This table gathers the surface energy, band gap and electron affinity of 15 films that contain sulfur, all computed at the PBEsol level with the unnamed plane-wave code.

```
crystal             crystal structure    film  surface energy (J/m²)  band gap (eV)  electron affinity (eV)
HgSO4(100)                     Pmn2_1  13.1 Å                   0.32          1.536                    6.02
InAgS2(010)                    Pna2_1  16.3 Å                   0.39          0.851                    4.87
ZnCd2Hg3Te3S3(010)                 Cm  13.0 Å                   0.21          0.507                    4.76
Mg2AlAgS4(100)                  I-42m  11.3 Å                   0.89          1.607                    4.69
CdS(10-10)                   wurtzite  10.7 Å                   0.39          1.434                    4.50
SiS2(110)                       I-42d   9.7 Å                   0.70          2.389                    4.32
Zn3Hg2SeS4(11-20)                 R3m   5.9 Å                   0.34          1.721                    4.19
ZnCd2Hg2S5(010)                    Cm   4.1 Å                   0.29          1.759                    4.03
MgHgS2(010)                        Cm   4.1 Å                   0.36          2.177                    3.96
Pb2SeS(110)                      P2/m   3.7 Å                   0.53          0.441                    3.77
MgCdSeS(11-20)                   P3m1   6.3 Å                   0.45          2.410                    3.74
Pb7Se2S5(100)                    C2/m   8.2 Å                   0.44          1.009                    3.72
PbS(001)                    rock salt   8.9 Å                   0.31          0.873                    3.56
ScTlS2(11-20)                P6_3/mmc   5.6 Å                   0.70          1.170                    3.32
Zn5Se2S3(11-20)                   R3m   3.9 Å                   0.36          2.814                    3.20
```

The highest surface energy in the table belongs to Mg2AlAgS4(100) (0.89 J/m²), the lowest to ZnCd2Hg3Te3S3(010) (0.21 J/m²). Within this set, electron affinity and surface energy vary without an evident link.

Separating out the 5 crystals that contain mercury gives an average surface energy of 0.30 J/m² for this group and 0.52 J/m² for all others. Although their electron affinities are almost equal (4.76 eV for ZnCd2Hg3Te3S3(010), 4.69 eV for Mg2AlAgS4(100)), the two differ markedly in surface energy, at 0.21 J/m² and 0.89 J/m².